We calculated the outward shift of the neighbours, maximum gap near the Fermi level, maximum shift of a host atom and defect formation energy of 10 silicon vacancies with r2SCAN as implemented in the unnamed code, and the table that follows reports the values obtained.

```
crystal,crystal structure,defect,mean outward shift of neighbours (Å),max. gap near the Fermi level (eV),max. shift of a host atom (Å),defect formation energy (eV)
YSiTe3,–,"Si vacancy, sheet, cell of 39 atoms",-0.54,0.8,1.5,3.446
Si9Ge,Cm,"Si vacancy (site 2 of 9), cell of 29 atoms",-0.12,0.2,0.2,4.126
SiGe,wurtzite,"Si vacancy, cell of 35 atoms",-0.13,0.2,0.2,2.942
SiC,P6_3mc,"Si vacancy (site 1 of 3), cell of 47 atoms",0.27,0.6,0.3,7.235
Si2Te,–,"Si vacancy (next to 4 Si), sheet, cell of 23 atoms",-0.37,0.3,1.2,2.604
SiO2,Ima2,"Si vacancy, cell of 47 atoms",0.10,4.0,0.8,7.564
SnSiO4,C222_1,"Si vacancy, cell of 23 atoms",-0.29,1.2,1.0,14.569
Ti2Pt2SiGe,R3m,"Si vacancy, cell of 23 atoms",0.07,0.3,0.1,4.191
Si2GeN4,Imma,"Si vacancy (4-fold site), cell of 55 atoms",0.23,1.7,0.3,10.784
LaTaSi2O8,I-4m2,"Si vacancy (site 2 of 2), cell of 47 atoms",-0.17,2.6,0.5,8.951
```

On the whole, the maximum gap near the Fermi level is larger where the defect formation energy is higher, even if not every pair of crystals follows this pattern. An exception to the trend appears when the Si vacancy in SnSiO4 is compared with the Si vacancy in SiO2. The defect formation energy of the Si vacancy in SnSiO4, 14.569 eV, is higher than that of the Si vacancy in SiO2, 7.564 eV, and still its maximum gap near the Fermi level is smaller, 1.2 eV against 4.0 eV. Splitting the table into the 3 crystals that contain oxygen and the rest, we obtain mean maximum gap near the Fermi level values of 2.6 eV and 0.6 eV, respectively. Energies of the defects are given for neutral defects and for exchange of atoms with the pure elements.